# Crystals of four elements: density, band gap and volume per atom

We calculate the density, band gap and volume per atom of 10 crystals of four elements with r2SCAN+rVV10, using the unnamed plane-wave code, and collect the results below. The formula alone sets the mean atomic mass, so this column is not a calculated result.

| crystal | structure | density (g/cm³) | band gap (eV) | volume per atom (Å³) | mean atomic mass (u) |
|---|---|---|---|---|---|
| Y2Bi2NCl | P3m1 | 7.3 | 0.000 | 24.539 | 108 |
| GeBi2Te2S2 | I-4m2 | 6.5 | 0.000 | 29.411 | 116 |
| Mn6NiPtN2 | P4/mmm | 10.0 | 0.000 | 10.106 | 61 |
| LaYTa2S8 | Cm | 5.1 | 0.403 | 23.161 | 71 |
| YPbPI2 | P-6m2 | 4.5 | 0.898 | 42.912 | 116 |
| Mg2CdHg2Te5 | C222_1 | 5.8 | 1.040 | 34.148 | 120 |
| Li2BiPO6 | R3 | 5.8 | 1.971 | 9.985 | 35 |
| ZrCdBr2O2 | P4mm | 5.8 | 2.104 | 18.899 | 66 |
| Ba2HfTiO6 | P4/mmm | 7.3 | 2.240 | 13.574 | 60 |
| SrSn2PbO6 | I-42m | 7.9 | 2.268 | 13.241 | 63 |

YPbPI2 has the largest volume per atom in the table, at 42.912 Å³, and Li2BiPO6 the smallest, at 9.985 Å³. In general, where the mean atomic mass is higher, the volume per atom is larger too. One exception is Mn6NiPtN2 compared with Ba2HfTiO6. Its mean atomic mass is higher (61 u against 60 u), while its volume per atom is smaller (10.106 Å³ against 13.574 Å³). The 4 crystals that contain oxygen have a mean volume per atom of 13.925 Å³, the others 27.380 Å³.